### Surface energy and electron affinity of films with (110) faces

The table below lists surface energy and electron affinity for 10 films with (110) faces. These are calculated values, obtained with PBEsol+D3 using SIESTA.

<table>
<tr><th>crystal</th><th>crystal structure</th><th>film</th><th>surface energy (J/m²)</th><th>electron affinity (eV)</th></tr>
<tr><td>In2Ge2O7(110)</td><td>C2/m</td><td>10.6 Å</td><td>1.14</td><td>5.88</td></tr>
<tr><td>Zn2CdO3(110)</td><td>Cmc2_1</td><td>10.1 Å</td><td>1.43</td><td>4.87</td></tr>
<tr><td>GaCuSe2(110)</td><td>I-42d</td><td>5.9 Å</td><td>0.67</td><td>4.66</td></tr>
<tr><td>ZnF2(110)</td><td>rutile</td><td>10.2 Å</td><td>0.85</td><td>4.57</td></tr>
<tr><td>AlAs(110)</td><td>zinc blende</td><td>22.3 Å</td><td>1.01</td><td>4.37</td></tr>
<tr><td>ZnO(110)</td><td>zinc blende</td><td>6.4 Å</td><td>1.58</td><td>4.30</td></tr>
<tr><td>CdTe(110)</td><td>zinc blende</td><td>9.2 Å</td><td>0.41</td><td>3.72</td></tr>
<tr><td>ZnS(110)</td><td>zinc blende</td><td>7.7 Å</td><td>0.82</td><td>3.38</td></tr>
<tr><td>RbI(110)</td><td>CsCl type</td><td>18.5 Å</td><td>0.28</td><td>1.45</td></tr>
<tr><td>RbCl(110)</td><td>CsCl type</td><td>13.7 Å</td><td>0.40</td><td>0.42</td></tr>
</table>

The surface energy is highest for ZnO(110), with 1.58 J/m², and lowest for RbI(110), with 0.28 J/m². On the whole, the electron affinity rises along with the surface energy: where the surface energy is higher, the electron affinity is usually larger too. ZnO(110) and GaCuSe2(110) are a case where the trend breaks. Although ZnO(110) has the higher surface energy, at 1.58 J/m² versus 0.67 J/m², its electron affinity is smaller, at 4.30 eV versus 4.66 eV.